The table below lists the band gap and layer spacing of 9 sheets that contain chlorine, which I calculated with PBE+D3(BJ) in GPAW.

```
crystal                           form  band gap (eV)  layer spacing (Å)
NbBiCl                        2 layers           0.00              7.526
YCl                           2 layers           0.00              9.356
ZrCl           turned 180°, Cl over Cl           0.00              9.319
NiCl2                         2 layers           1.12              5.757
CaCl2    parallel, Cl over a deeper Cl           5.52              5.786
TaAsCl                        3 layers           0.00              6.961
CaCdCl4                       2 layers           4.01              5.837
MnZnPCl                       2 layers           0.00              6.581
CdCl2                         4 layers           3.62              5.874
```

- At one end of the range in layer spacing stands YCl with 9.356 Å, at the other NiCl2 with 5.757 Å.
- Where the layer spacing is larger, the band gap is mostly smaller.
- Compare CaCdCl4 and NiCl2. The layer spacing is 5.837 Å for CaCdCl4 and 5.757 Å for NiCl2, the band gap 4.01 eV and 1.12 eV. Here the crystal with the larger layer spacing has the larger band gap, contrary to the trend.